The table lists the defect formation energy and density of states near the Fermi level of 9 point defects in crystals that contain carbon, calculated with PBEsol in GPAW.

```
crystal	crystal structure	defect	defect formation energy (eV)	DOS within 0.4 eV of the Fermi level (states/eV per atom)
ZrHfC2	Pmmn	Zr vacancy, cell of 31 atoms	9.434	0.26
Hf5NbAl2C4	P3m1	Hf vacancy (site 3 of 5), cell of 35 atoms	5.600	0.32
Ti3TlC	Pm-3m	C vacancy, cell of 34 atoms	2.672	0.91
Si7C	C2/m	Si vacancy (site 5 of 7), cell of 31 atoms	2.053	0.17
TiTa2C3	Immm	H interstitial, cell of 31 atoms	1.694	0.29
Ti2GaC	P6_3/mmc	Ti-on-Ga antisite, cell of 32 atoms	1.607	0.50
TaC	P6_3mc	C interstitial, cell of 37 atoms	1.547	0.38
TaSiC2	P3m1	C vacancy (site 2 of 6), cell of 35 atoms	0.592	0.28
WSiC2	P3m1	Si-on-W antisite (site 2 of 2), −0.5% biaxial strain in the (0001) plane, cell of 32 atoms	-0.429	0.28
```

Of all crystals in the table, the C vacancy in Ti3TlC has the highest density of states near the Fermi level, at 0.91 states/eV per atom. The Si vacancy in Si7C has the lowest, at 0.17 states/eV per atom. No clear relation between the defect formation energy and the density of states near the Fermi level can be seen in this table. Separating the 3 crystals that contain titanium from the others gives mean densities of states near the Fermi level of 0.57 states/eV per atom and 0.28 states/eV per atom, respectively. Here the defects carry no charge, and the energies are calculated for atoms exchanged with the pure elements.